This section looks at 12 crystals of four elements. For each of them, the band gap, density and volume per atom were calculated with LDA, using GPAW 26.7.0.

| crystal | structure | band gap (eV) | density (g/cm³) | volume per atom (Å³) |
|---|---|---|---|---|
| Cs2AgBiCl6 | Fm-3m | 1.39 | 4.58 | 28.810 |
| MgCdGe2P4 | I-4 | 1.33 | 3.92 | 21.496 |
| Zn2CdSeS2 | I-4m2 | 1.25 | 5.05 | 21.150 |
| ZnAlAsS | R3m | 1.16 | 4.05 | 20.426 |
| Mg2NiAgSb2 | P-4m2 | 0.00 | 6.52 | 19.475 |
| TiMoSe2S2 | P3m1 | 0.00 | 5.49 | 18.441 |
| Li2ZnCdAs2 | P-4m2 | 0.28 | 5.30 | 17.828 |
| NbVFe2Sb2 | P-4m2 | 0.20 | 8.69 | 15.889 |
| Ta2NiRuSi2 | R-3m | 0.00 | 10.10 | 15.827 |
| Zn4CdSnO6 | R3 | 1.59 | 6.50 | 12.525 |
| Al4CoNi2Ag | P4/mmm | 0.00 | 6.63 | 12.280 |
| TiCo6Si2Ge4 | P-6m2 | 0.00 | 8.06 | 11.850 |

Mg2NiAgSb2 and Zn4CdSnO6 are almost equal in density, at 6.52 g/cm³ and 6.50 g/cm³, yet they differ clearly in band gap, which is 0.00 eV for Mg2NiAgSb2 and 1.59 eV for Zn4CdSnO6. Crystals with a higher density mostly have a smaller band gap, although this is a tendency and not a strict rule. Zn4CdSnO6 and ZnAlAsS go against this tendency. Zn4CdSnO6 has the higher density of the two (6.50 g/cm³ against 4.05 g/cm³), but its band gap (1.59 eV) is larger than that of ZnAlAsS (1.16 eV). The mean band gap is 0.00 eV for the 3 crystals that contain nickel and 0.80 eV for the others.